For 12 crystals of four elements, we calculate the Debye temperature, shear modulus and Poisson's ratio with PET-OMat-S, running the calculations in UPET, and collect the results in the table below.

```
crystal	structure	elastic Debye temperature (K)	shear modulus (GPa)	Poisson's ratio
Co2NiRuSi8	P4/mmm	462.97	56	0.35
MnCoCu5Pd	Pmm2	345.12	51	0.33
Al3CoPtRh	Immm	388.54	69	0.33
KScTi2O6	P4/mmm	605.73	67	0.33
Lu2FeCoC2	Pmmm	356.07	64	0.30
Nb3Co3Si2Ge	P-6	472.76	91	0.30
MnCoNi2B4	Pm	698.20	126	0.29
GaIn4Sb3As2	Cm	211.55	22	0.28
AlGaInSb3	Pmm2	223.97	23	0.27
MnFe3Co2Pt2	Pmmm	348.98	72	0.25
Y6ScAlN8	C2/m	602.55	104	0.23
Sc2Al3InN6	C2/m	696.84	104	0.20
```

The shear modulus ranges from 22 GPa for GaIn4Sb3As2 up to 126 GPa for MnCoNi2B4. Where the Debye temperature is higher, the shear modulus tends to be higher too. The trend does not hold for Co2NiRuSi8 and MnFe3Co2Pt2. The Debye temperature of Co2NiRuSi8 (462.97 K) exceeds that of MnFe3Co2Pt2 (348.98 K), while the shear modulus of Co2NiRuSi8 (56 GPa) is lower than the 72 GPa of MnFe3Co2Pt2. The mean shear modulus reaches 50 GPa in the 3 crystals that contain indium and 78 GPa in the remaining crystals.